**Distance to the site's neighbours and density of states near the Fermi level of point defects in crystals that contain antimony**

The table below gives the distance to the site's neighbours and density of states near the Fermi level for 20 point defects in crystals that contain antimony. All numbers come from PBEsol calculations run in VASP.

| crystal | crystal structure | defect | mean distance to neighbours (Å) | DOS within 0.4 eV of the Fermi level (states/eV per atom) |
|---|---|---|---|---|
| Ga3Sb2As | P3m1 | P-doped, cell of 24 atoms | 2.41 | 0.05 |
| Ga3SbAsP | P3m1 | Bi-doped, cell of 24 atoms | 2.64 | 0.07 |
| Ga4SbAs2P | R3m | 12.5% Si | 2.37 | 0.09 |
| Ga2SbAs | R3m | Se-doped, cell of 28 atoms | 2.61 | 0.12 |
| In4Sb2AsP | Cm | 12.5% Si, +3% biaxial strain in the (001) plane | 2.59 | 0.13 |
| In2SbP | R3m | 14.3% Si | 2.59 | 0.14 |
| AlInSbP | R3m | 25% Ge | 2.55 | 0.14 |
| GaIn2Sb3 | P3m1 | Zn-doped, cell of 24 atoms | 2.61 | 0.15 |
| MgAgSb | half-Heusler | Ge-doped, cell of 24 atoms | 2.70 | 0.16 |
| MgCuSb | half-Heusler | Zn-doped, cell of 24 atoms | 2.75 | 0.17 |
| GaIn3Sb4 | P3m1 | 25% Te | 2.78 | 0.22 |
| Ag3Sb | Pmmn | 4.17% Pb | 3.12 | 0.27 |
| Sb | R-3m | Pb-doped, cell of 32 atoms | 3.14 | 0.27 |
| CaSb2 | Cmcm | Pb-doped, cell of 24 atoms | 3.18 | 0.31 |
| GeSb2Te2Se2 | R-3m | As-doped, cell of 28 atoms | 2.87 | 0.33 |
| Cu3SbS4 | I-42m | Cd-doped, cell of 32 atoms | 2.51 | 0.34 |
| Ga3SbS4 | I4/mmm | Sn-doped, cell of 32 atoms | 2.72 | 0.40 |
| PdSb | NiAs type | Bi-doped, cell of 32 atoms | 2.84 | 0.47 |
| Zr2CuSb3 | P-4m2 | 8.33% Si | 2.85 | 0.58 |
| Hf6NiSb2 | P-62m | 25% Bi | 2.99 | 0.63 |

Most crystals with a higher density of states near the Fermi level also show a larger distance to the site's neighbours. This does not have to hold for every pair. The trend does not hold for Cd-doped Cu3SbS4 and Ge-doped MgAgSb. Cd-doped Cu3SbS4 has a density of states near the Fermi level of 0.34 states/eV per atom, while Ge-doped MgAgSb has 0.16 states/eV per atom. However, Cd-doped Cu3SbS4 has a distance to the site's neighbours of 2.51 Å, which is smaller than the 2.70 Å of Ge-doped MgAgSb.